This table covers band gap, formation energy and mean nearest-neighbour distance for 8 crystals of space group P-4m2. The numbers come from calculations. They were run in Quantum ESPRESSO 7.5 with AM05. The mean atomic mass is not a calculated result. It follows from the formula. Keep in mind that AM05 usually gives band gaps that are too small compared with measurement.

| crystal | mean atomic mass (u) | band gap (eV) | formation energy (eV/atom) | mean nearest-neighbour distance (Å) |
|---|---|---|---|---|
| YNbO4 | 41.0 | 1.694 | -2.924 | 2.09 |
| NbAlO4 | 30.6 | 2.234 | -2.591 | 1.90 |
| YGaN2 | 46.7 | 0.392 | -0.791 | 2.07 |
| LaNbO4 | 49.3 | 1.367 | -2.776 | 2.15 |
| Si3Ge | 39.2 | 0.305 | 0.009 | 2.37 |
| GePb3 | 173.6 | 0.000 | 0.302 | 2.83 |
| ZrHfO4 | 55.6 | 4.251 | -3.421 | 2.07 |
| ScNbO4 | 33.6 | 1.863 | -2.933 | 2.00 |

The band gap and the formation energy tend to move in opposite directions. A larger band gap usually comes with a lower formation energy. Not every pair fits. NbAlO4 has the larger band gap, 2.234 eV compared with 1.694 eV for YNbO4. Its formation energy, -2.591 eV/atom, is higher than the -2.924 eV/atom of YNbO4.